# Table of minimum direct gaps for crystals that contain oxygen

I used VASP with TASK to calculate the minimum direct gaps of 6 crystals that contain oxygen. The table collects the results. For the structures I relied on a prior relaxation with HSE06. I did not calculate the mean atomic mass. It follows directly from the formula of each crystal.

\begin{tabular}{lrrr}
\hline
crystal & structure & minimum direct gap (eV) & mean atomic mass (u) \\
\hline
BaNbNO2 & P4mm & 2.73 & 55.25 \\
SrNbNO2 & P4mm & 2.94 & 45.31 \\
CaNbNO2 & P4mm & 2.96 & 35.80 \\
BiVO4 & I4\_1/amd & 3.30 & 53.99 \\
Sr3MgO4 & Pm-3m & 4.44 & 43.90 \\
Li2CO3 & P6\_3/mcm & 5.68 & 12.31 \\
\hline
\end{tabular}

Of the crystals listed, Li2CO3 has the largest minimum direct gap (5.68 eV) and BaNbNO2 the smallest minimum direct gap (2.73 eV). In most pairs of crystals, the one with the higher mean atomic mass has the smaller minimum direct gap. I note BiVO4 and SrNbNO2 as one departure from the rule. The mean atomic mass of BiVO4 (53.99 u) is higher than that of SrNbNO2 (45.31 u), and still its minimum direct gap, 3.30 eV, is larger than 2.94 eV.